**Computed values for point defects in crystals that contain phosphorus: change in volume per atom and distance to the site's neighbours**

The following table gives calculated values for 14 point defects in crystals that contain phosphorus: the change in volume per atom and distance to the site's neighbours, obtained with PBE in GPAW.

```
crystal     crystal structure                                              defect  change in volume (%)  mean distance to neighbours (Å)
Ti2PBr                  P-6m2      25% Se, +2% biaxial strain in the (0001) plane                  −2.0                             2.69
TaNbP2                     Cm                                              25% Mo                  −1.2                             2.51
InB3Sb2P2                  Pm                                            12.5% Se                  −0.4                             2.02
Li4Zn4As3P              P-43m                          Si-doped, cell of 48 atoms                   0.3                             2.52
MoP2                 P6_3/mmc                          Nb-doped, cell of 24 atoms                   0.6                             2.47
Al4SbAsP2               P-42m                          Se-doped, cell of 32 atoms                   0.7                             2.59
NaGe3P3                Pmc2_1                          As-doped, cell of 28 atoms                   0.8                             2.47
ScAl2P3                 P-6m2                          Se-doped, cell of 24 atoms                   1.1                             2.66
K2NaInP2                 C2/c                          Sn-doped, cell of 24 atoms                   1.2                             2.70
TaP                   WC type  12.5% Te, −1.2% biaxial strain in the (0001) plane                   2.3                             2.67
Sb2AsPO10                  C2                          Bi-doped, cell of 28 atoms                   2.7                             2.13
BaAl2P2              P6_3/mmc                                              25% Ge                   3.2                             2.50
Ga3AsP2                  P3m1                          Sn-doped, cell of 24 atoms                   3.3                             2.57
Sc3PO7                    R3m                                             14.3% F                   5.3                             1.73
```

- With 5.3 %, the change in volume per atom of Sc3PO7 with 14.3% F is the largest in the table. The change in volume per atom of Ti2PBr with 25% Se, −2.0 %, is the smallest.
- Comparing the distance to the site's neighbours with the change in volume per atom, no clear pattern appears in these data.
- Although Ti2PBr with 25% Se and Sn-doped K2NaInP2 are nearly equal in distance to the site's neighbours, 2.69 Å against 2.70 Å, they differ clearly in change in volume per atom, −2.0 % against 1.2 %.